### Band gaps in a set of crystals that contain oxygen

The band gaps shown for the following 10 crystals that contain oxygen were obtained by calculation, with PBEsol as the method and FLEUR as the code. Structural relaxation was done beforehand, with r2SCAN. Mean atomic masses are derived from the formulas and are not outputs of the calculations.

```
crystal             band gap (eV)  mean atomic mass (u)
TiNb3O8 (Immm)                0.0                 37.88
HfO2 (fluorite)               3.7                 70.16
Al2O3 (R3m)                   4.2                 20.39
Ba2SnPbO6 (P4/mmm)            0.0                 69.66
Cu2PbO3 (Cmmm)                0.0                 63.71
Nb3WO8 (Cmmm)                 0.0                 49.21
BaCaHf2O6 (P4/mmm)            3.6                 63.04
Y2O3 (Ia-3)                   4.0                 45.16
Ba2HfNbO6 (P4/mmm)            0.0                 64.21
BaSn2PbO6 (P4/mmm)            1.1                 67.79
```

A similar mean atomic mass does not mean a similar band gap. For BaCaHf2O6 and Ba2HfNbO6, the mean atomic mass is 63.04 u and 64.21 u, while the band gap is 3.6 eV and 0.0 eV. In this table, the mean atomic mass and the band gap show no clear relation to each other.

With PBEsol, calculated band gaps tend to fall below measured values.